For 11 single layers, the band gap and mean nearest-neighbour distance given below were calculated with optB88-vdW using VASP.

```
crystal    band gap (eV)  mean nearest-neighbour distance (Å)
MoO2               0.931                               2.0401
WO2                1.380                               2.0545
SiSeS              0.680                               2.3964
WS2                1.820                               2.4257
HfS2               1.288                               2.5511
ZrS2               1.174                               2.5742
WTeSe              1.320                               2.6276
TaBiSe4            0.000                               2.6443
ZrAsBr             1.776                               2.7068
Bi2Te2Se           1.045                               3.0461
SnBiSbTe4          0.732                               3.1092
```

WS2 has the largest band gap in the table, 1.820 eV, and TaBiSe4 the smallest, 0.000 eV. Sorting the crystals by mean nearest-neighbour distance gives no clear pattern in their band gap.